## Computed volume per atom, density and elastic constant C13 in a set of crystals that contain germanium

The following values of volume per atom, density and elastic constant C13 were obtained by calculation for 10 crystals that contain germanium. All calculations used PBE as implemented in CP2K.

```
crystal           volume per atom (Å³)  density (g/cm³)  C13 (GPa)
HfZn2GeO6 (R3)                    10.9            7.307        115
ZrGeO4 (P-4m2)                    11.2            5.655         70
Zn2GePbO6 (R3)                    11.5            7.306         88
PdIrGe (P4/nmm)                   16.1           12.746        143
SiGe (P6_3mc)                     22.0            3.794         22
SiGe3 (P-6m2)                     23.0            4.443         23
TiSiGe2 (P-4m2)                   23.9            3.843         57
TaSiGe2 (P-4m2)                   24.0            6.117         65
Ge2TeSe (R-3m)                    25.1            5.830         34
Ge2PbSe3 (P-3m1)                  25.2            6.475         37
```

Among these crystals the elastic constant C13 is highest for PdIrGe (143 GPa) and lowest for SiGe (22 GPa). As a tendency, the crystals whose elastic constant C13 is higher also show a higher density. An exception is found in ZrGeO4 and Ge2PbSe3: the elastic constant C13 of ZrGeO4 is higher (70 GPa against 37 GPa), but its density of 5.655 g/cm³ is lower than the 6.475 g/cm³ of Ge2PbSe3. TiSiGe2 and Ge2TeSe form a further pair that does not follow the tendency. For TiSiGe2 the elastic constant C13 is 57 GPa and for Ge2TeSe it is 34 GPa, so the elastic constant C13 of TiSiGe2 is higher. The density of TiSiGe2, 3.843 g/cm³, is still lower than that of Ge2TeSe, 5.830 g/cm³. A mean elastic constant C13 of 42 GPa is found for the 4 crystals that contain silicon, and one of 81 GPa for the others.